Calculated work function and density of states near the Fermi level for films with (110) faces

Below are work function and density of states near the Fermi level of 8 films with (110) faces. We calculated them with VASP at the rev-vdW-DF2 level. Structure relaxation was done separately, with PBEsol.

| crystal | crystal structure | film | work function (eV) | DOS within 0.2 eV of the Fermi level (states/eV per atom) |
|---|---|---|---|---|
| RaHf2(110) | – | 11 Å, Hf at the surface | 3.7 | 2.14 |
| FeRh2(110) | – | 8 Å, Fe at the surface | 4.4 | 1.34 |
| CoSi2(110) | fluorite | 7.5 Å | 5.2 | 0.63 |
| TiN(110) | rock salt | 4.5 Å | 3.5 | 0.58 |
| Al4Ni3(110) | C2/m | 7.2 Å | 4.3 | 0.48 |
| IrRuSi2(110) | – | 15 Å, Ru at the surface | 5.0 | 0.46 |
| Fe5Ru2Si7(110) | – | 14 Å, Ru at the surface | 5.1 | 0.28 |
| HfTiC2(110) | P4/mmm | 6.7 Å | 4.3 | 0.24 |

The density of states near the Fermi level does not follow the work function in any obvious way.